We calculated the ionisation energy and electron affinity of 8 films with (0001) faces with PBE+D3(BJ), using Quantum ESPRESSO, and list them in the table. The calculations use crystal structures that had already been relaxed with another method, PBEsol.

```
crystal         crystal structure             film  ionisation energy (eV)  electron affinity (eV)
CaMg2Sb2(0001)              P-3m1           14.9 Å                   3.878                   2.719
Al2O3(0001)                  R-3c           13.0 Å                   6.533                   1.657
In2O3(0001)                  R-3c            7.3 Å                   6.687                   5.038
Bi(0001)                     R-3m            3.9 Å                   4.644                   4.143
C(0001)                  P6_3/mmc  6.2 Å, H-capped                   3.563                   0.980
Si3N4(0001)                P6_3/m            7.3 Å                   5.772                   3.813
SiO2(0001)                 P3_121            9.1 Å                   8.362                   4.681
GeO2(0001)                 P3_221            5.7 Å                   8.090                   6.163
```

The electron affinity and the ionisation energy largely go together: a larger electron affinity usually comes with a higher ionisation energy. Not every pair fits, however. Compared with Al2O3(0001), Bi(0001) has the larger electron affinity, 4.143 eV against 1.657 eV, and still its ionisation energy of 4.644 eV is lower than the 6.533 eV of Al2O3(0001). The ionisation energy ranges from 3.563 eV for C(0001) up to 8.362 eV for SiO2(0001). Averaged over the 4 crystals that contain oxygen, the ionisation energy comes to 7.418 eV. For the remaining crystals the mean is 4.464 eV.